# Density and lattice parameter a, calculated for crystals with the rock-salt structure

The table lists the density and lattice parameter a of 10 crystals with the rock-salt structure, calculated with LDA in ABINIT.

| crystal | density (g/cm³) | a (Å) |
|---|---|---|
| SnTe | 6.8 | 6.233 |
| NdSb | 7.3 | 6.230 |
| CsH | 3.9 | 6.093 |
| YSb | 6.3 | 6.060 |
| YTe | 6.6 | 6.030 |
| LaP | 5.4 | 5.945 |
| YbSe | 9.2 | 5.675 |
| MgS | 2.8 | 5.132 |
| HfC | 13.3 | 4.562 |
| CrB | 5.0 | 4.356 |

Sorting by lattice parameter a does not bring the density into any clear order. Densities calculated with LDA are usually a little high, because its volumes are slightly smaller than measured.